Crystals of space group P4/mmm that contain germanium: calculated elastic constant C33 and minimum optical phonon frequency

We calculated the elastic constant C33 and minimum optical phonon frequency of 12 crystals of space group P4/mmm that contain germanium with PET-OMat-S, using UPET, and collect the results in the table below.

| crystal | C33 (GPa) | min. optical phonon at Γ (cm⁻¹) |
|---|---|---|
| Fe6CoGe | 172.25 | 125.0 |
| Fe6PtGe | 138.45 | 105.7 |
| Fe6SiGe | 211.04 | 148.8 |
| Pd2SiGe | 104.05 | 54.7 |
| ZrGeN2 | 346.19 | −176.8 |
| Mn6ZnGeC2 | 261.60 | 114.0 |
| Co2NiIrGe4 | 173.04 | 28.7 |
| Co6GeSnC2 | 322.24 | −68.7 |
| YCoGe5 | 123.23 | −61.5 |
| Fe2Co4GePb | 198.97 | 84.5 |
| Ir2SiGe | 391.61 | −41.9 |
| Ni3PtGe4 | 125.79 | 14.8 |

Within this set, the elastic constant C33 and the minimum optical phonon frequency show no clear relation to each other. Averaged over the 4 crystals that contain iron, the minimum optical phonon frequency is 116.0 cm⁻¹, against −17.1 cm⁻¹ for the others. Among the crystals considered, Fe6SiGe has the highest minimum optical phonon frequency (148.8 cm⁻¹), whereas ZrGeN2 has the lowest minimum optical phonon frequency (−176.8 cm⁻¹).

As is customary, the table gives imaginary phonon frequencies with a negative sign, and each of them signals that the structure in this form is unstable.